For 16 crystals that contain lead, the minimum direct gaps were calculated with PBE using CP2K 2026.2, and the results are given in the table. The geometries used here had been obtained beforehand by relaxation with rev-vdW-DF2. The mean atomic mass listed in the table is obtained from the formula alone, not from the calculations.

| crystal | minimum direct gap (eV) | mean atomic mass (u) |
|---|---|---|
| NbPb2BiO6 (Pmm2) | 1.629 | 81.23 |
| TiPbSO2 (Pmm2) | 1.052 | 63.83 |
| VInPb2O6 (Pmm2) | 1.254 | 67.62 |
| TaInPb2O6 (Pmm2) | 2.632 | 80.62 |
| ZnPbSe2 (P-6m2) | 0.356 | 107.63 |
| ZrTi2Pb3O9 (P4mm) | 2.042 | 63.50 |
| TaPb2BiO6 (Pmm2) | 1.607 | 90.03 |
| InPb2PO6 (Pmm2) | 1.111 | 65.62 |
| GePb7O8 (Cm) | 1.134 | 103.19 |
| GePbS2 (Pmc2_1) | 1.268 | 85.99 |
| MgPbO2 (P4/nmm) | 1.837 | 65.88 |
| ScNbPb2O6 (Pmm2) | 2.323 | 64.83 |
| PbBr2 (CdI2 type) | 2.473 | 122.34 |
| SnPbO2 (P2_1/m) | 1.559 | 89.48 |
| Ti2GePbO6 (P4mm) | 2.468 | 47.16 |
| GePb3O4 (Cm) | 1.547 | 94.78 |

For the crystals considered here, mean atomic mass and minimum direct gap vary largely independently of each other. The minimum direct gap is largest for TaInPb2O6 (2.632 eV) and smallest for ZnPbSe2 (0.356 eV). The minimum direct gap of InPb2PO6 is 1.111 eV, that of ScNbPb2O6 is 2.323 eV, although their mean atomic masses are close, at 65.62 u and 64.83 u.